### Density of states near the Fermi level and work function of films that contain gallium, calculated values

I calculated the density of states near the Fermi level and work function of 9 films that contain gallium with r2SCAN in the unnamed plane-wave code. The results are in the table. The structures used here were relaxed beforehand with PBE.

```
crystal	crystal structure	film	DOS within 0.2 eV of the Fermi level (states/eV per atom)	work function (eV)
SrZrGa2Ag2(100)	Imm2	4.3 Å	0.905	3.3
SrAl2GaSi(11-20)	P-3m1	4.2 Å	0.776	3.8
LaGa2Ni(100)	Cmmm	10.7 Å	0.842	3.8
CaGa2(11-20)	P6_3/mmc	9.0 Å	0.627	3.9
BaCaGa4P4(11-20)	P-3m1	5.9 Å	0.351	4.0
Ga3Ge2(10-11)	R-3m	10.5 Å	0.371	4.2
Al5GaCo(001)	–	13 Å, Ga at the surface	0.432	4.2
ZrGa3(100)	I4/mmm	6.0 Å	0.381	4.3
Ga3Pd7(010)	C2/m	4.1 Å	0.432	4.7
```

- As a tendency, a larger work function goes with a lower density of states near the Fermi level.
- Ga3Pd7(010) and BaCaGa4P4(11-20) go against this. The work function of Ga3Pd7(010) is larger (4.7 eV against 4.0 eV), but its density of states near the Fermi level is higher (0.432 states/eV per atom against 0.351 states/eV per atom).
- Of the crystals in the table, Ga3Pd7(010) has the largest work function, 4.7 eV, and SrZrGa2Ag2(100) the smallest work function, 3.3 eV.